# Computed minimum optical phonon frequency, maximum zone-centre phonon frequency without LO shift and volume per atom for a set of crystals that contain tellurium

For 14 crystals that contain tellurium I computed the minimum optical phonon frequency, maximum zone-centre phonon frequency without LO shift and volume per atom with PET-MAD-S 1.6 in UPET. The table gives the results.

| crystal | min. optical phonon at Γ (cm⁻¹) | max. phonon at Γ, no LO shift (cm⁻¹) | volume per atom (Å³) |
|---|---|---|---|
| BaHgTe2 (R-3m) | 45.3 | 111.0 | 35.5 |
| MgTe (P6_3mc) | 32.3 | 292.3 | 33.8 |
| Hg4Te3S (P-4m2) | 16.8 | 202.7 | 33.0 |
| Ge2PbTe3 (P-3m1) | -70.0 | 154.3 | 29.4 |
| MoTeS6 (P4/mmm) | -198.3 | 405.3 | 28.9 |
| HgSnTeSe (P4/mmm) | -75.3 | 112.6 | 27.9 |
| Zn5HgTe3S3 (P3m1) | 23.8 | 320.6 | 25.1 |
| PdPtTe4 (P2_1/c) | 41.6 | 150.6 | 25.0 |
| Zn4Te2SeS (P3m1) | 38.9 | 301.9 | 24.8 |
| HfReTe2S2 (Imm2) | 44.5 | 381.3 | 24.6 |
| Ge4TeSe2S5 (Cm) | 67.3 | 330.1 | 21.5 |
| Zn5TeS4 (R3m) | 40.1 | 336.1 | 21.2 |
| Zn5TeSe2S2 (I4mm) | -39.3 | 331.4 | 20.0 |
| CrWTeO9 (P3m1) | -312.2 | 1007.0 | 12.9 |

As a tendency, the crystals whose volume per atom is larger have a lower maximum zone-centre phonon frequency without LO shift. Compared with HgSnTeSe, MgTe has a larger volume per atom (33.8 Å³ against 27.9 Å³) and still a maximum zone-centre phonon frequency without LO shift that is higher (292.3 cm⁻¹ against 112.6 cm⁻¹).

MoTeS6 likewise does not follow the tendency when compared with Zn4Te2SeS. Its volume per atom is larger (28.9 Å³ versus 24.8 Å³), but its maximum zone-centre phonon frequency without LO shift is higher (405.3 cm⁻¹ versus 301.9 cm⁻¹). The mean volume per atom is 30.4 Å³ for the 4 crystals that contain mercury and 24.2 Å³ for the remaining ones. Where the table gives a negative phonon frequency, the frequency is in fact imaginary, which tells me the structure is not stable in this form.